**Formation energy, volume per atom, band gap on the k-point mesh and maximum atomic spin moment for a set of crystals of space group Pc**

Collected here are the formation energy, volume per atom, band gap on the k-point mesh and maximum atomic spin moment of 16 crystals of space group Pc, as obtained from PBE+U calculations in VASP. Gaps under 0.1 eV are given as zero.

```
crystal    formation energy (eV/atom)  volume per atom (Å³)  gap on the k-point mesh (eV)  max. spin moment of an atom (μB)
Rb2K4V2O7                      -2.108                  20.2                           1.4                              0.93
K6TiCrO7                       -2.248                  19.6                           2.3                              1.95
RbK5Mn2O7                      -1.755                  19.5                           0.7                              3.19
Tl2CoSiO4                      -1.899                  15.8                           2.4                              2.70
CoAu2GeO4                      -1.067                  15.7                           1.4                              2.69
K2CoSiO4                       -2.345                  15.4                           2.8                              2.69
CoAu2SiO4                      -1.470                  14.7                           1.8                              2.71
MnAgSi3O8                      -2.602                  14.4                           0.7                              3.91
CsMnSn3O8                      -2.064                  14.3                           0.8                              3.92
Mn2FeF10                       -2.574                  13.9                           1.4                              4.38
LiCrGe3O8                      -2.090                  13.5                           2.1                              2.91
CoAg2SiO4                      -1.648                  13.5                           0.5                              2.70
LaNbMn2O6                      -2.862                  12.8                           2.0                              4.63
Mn2OF5                         -2.439                  12.7                           0.0                              3.72
V2MnCdO6                       -2.150                  10.9                           1.2                              4.61
Fe3NiO6                        -1.502                  10.3                           0.1                              4.22
```

- Where the maximum atomic spin moment is larger, the volume per atom is mostly smaller.
- Against this trend, Mn2FeF10 has a larger maximum atomic spin moment than Mn2OF5 (4.38 μB and 3.72 μB), but a volume per atom that is larger, 13.9 Å³ as opposed to 12.7 Å³.
- Averaged over the 7 crystals that contain manganese, the maximum atomic spin moment is 4.05 μB. For the remaining crystals the mean is 2.61 μB.
- With 4.63 μB, LaNbMn2O6 shows the largest maximum atomic spin moment of the set, whereas Rb2K4V2O7, at 0.93 μB, shows the smallest maximum atomic spin moment.

Some of these crystals exist only on paper, and calculations like these do not show which of them can be made.